## Table of crystals of three elements with effective electron mass and effective hole mass

The table holds 11 crystals of three elements. It lists their effective electron mass and effective hole mass. CP2K was used to compute these with LDA. The geometry of each crystal was first relaxed with PBEsol.

| crystal | structure | electron mass (mₑ) | hole mass (mₑ) |
|---|---|---|---|
| GaAlAs2 | Pmc2_1 | 0.1 | 0.17 |
| Sc3In2N5 | I4/mmm | 0.3 | 0.51 |
| GaAlN2 | Pmc2_1 | 0.3 | 0.61 |
| GaAlN2 | P3m1 | 0.3 | 0.67 |
| Al2GaN3 | P3m1 | 0.3 | 0.70 |
| CaMoS4 | I4_1/a | 0.8 | 1.06 |
| ScAlO3 | R3c | 3.2 | 1.08 |
| FeHO2 | C2/c | 4.6 | 1.24 |
| Mn2TeSe | C222 | 1.2 | 1.26 |
| SiGeO4 | Pmn2_1 | 0.4 | 1.32 |
| Na3V6N11 | P4bm | 1.4 | 1.69 |

Crystals with a larger effective electron mass mostly have a larger effective hole mass as well. This is a tendency, not a strict rule. An exception: ScAlO3 has an effective electron mass of 3.2 mₑ, above the 0.4 mₑ of SiGeO4. Its effective hole mass, 1.08 mₑ, is smaller than the 1.32 mₑ of SiGeO4. FeHO2 and Na3V6N11 are also an exception. FeHO2 has the larger effective electron mass, with 4.6 mₑ against 1.4 mₑ. Yet its effective hole mass is smaller, with 1.24 mₑ against 1.69 mₑ.